## Calculated mean nearest-neighbour distance and formation energy across crystals of space group Cmmm

Below are 17 crystals of space group Cmmm. For each one the table gives the mean nearest-neighbour distance and formation energy, as calculated with PBEsol in SIESTA.

\begin{tabular}{lrr}
\hline
crystal & mean nearest-neighbour distance (Å) & formation energy (eV/atom) \\
\hline
W2MoSe9 & 2.45 & 0.2269 \\
Ag3Rh & 2.77 & 0.1836 \\
In3Sn & 3.30 & -0.0037 \\
In2CuAu & 2.76 & -0.0239 \\
Mg2InSn & 3.17 & -0.1606 \\
SrCaCu4Si4 & 2.54 & -0.4327 \\
Al3Pt & 2.67 & -0.4845 \\
YGa3Ni & 2.52 & -0.5271 \\
AlSbSe2O2 & 2.14 & -0.9839 \\
Nb2Al2CN3 & 2.12 & -0.9892 \\
YScInN3 & 2.28 & -1.4179 \\
Sc3GaN4 & 2.19 & -1.8047 \\
VCoO4 & 1.86 & -1.8544 \\
RuSiO4 & 1.82 & -1.9640 \\
W2MoO9 & 1.90 & -2.1991 \\
TiTaO4 & 2.00 & -3.1363 \\
CaZnF4 & 2.07 & -3.2195 \\
\hline
\end{tabular}

Of all entries, W2MoSe9 has the highest formation energy at 0.2269 eV/atom, and CaZnF4 has the lowest formation energy at -3.2195 eV/atom. On the whole, formation energy and mean nearest-neighbour distance go together here: where the formation energy is higher, the mean nearest-neighbour distance is usually larger too. Exceptions exist. Take W2MoSe9: its formation energy, 0.2269 eV/atom, is higher than that of Mg2InSn, -0.1606 eV/atom. Yet its mean nearest-neighbour distance, 2.45 Å, is smaller than that of Mg2InSn, 3.17 Å.